We calculated the elastic constant C44 and density of states near the Fermi level of 14 crystals of four elements with PBE in GPAW. The table reports the results.

```
crystal,C44 (GPa),DOS within 0.2 eV of the Fermi level (states/eV per atom)
YCoCuP2 (I-4m2),88.4,0.346
SrAlCdSi2 (P3m1),24.7,0.407
Ba2TiNbO6 (Fm-3m),100.3,0.221
CuGePF (P4/mmm),29.0,0.171
YZnAlPd (F-43m),15.1,0.416
CaMgTi2P4 (P4/mmm),40.2,0.329
GaInSbAs (P3m1),21.3,0.116
CuPbPF (P4/mmm),17.8,0.225
LiMgCdPd (F-43m),46.7,0.371
Na4Mg2CS2 (P4/mmm),15.5,0.395
LuZnAlPd (F-43m),27.9,0.411
AlInSbP (P3m1),22.0,0.071
ZnHgTeS (R3m),16.4,0.057
CaMgHf2P4 (P4/mmm),47.3,0.237
```

Of all crystals in the table, Ba2TiNbO6 has the highest elastic constant C44, at 100.3 GPa. The lowest elastic constant C44 belongs to YZnAlPd, at 15.1 GPa. The elastic constant C44 does not follow the density of states near the Fermi level in any evident way. With a density of states near the Fermi level of 0.221 states/eV per atom, Ba2TiNbO6 is close to CuPbPF at 0.225 states/eV per atom. Its elastic constant C44 of 100.3 GPa, however, lies well apart from the 17.8 GPa of CuPbPF.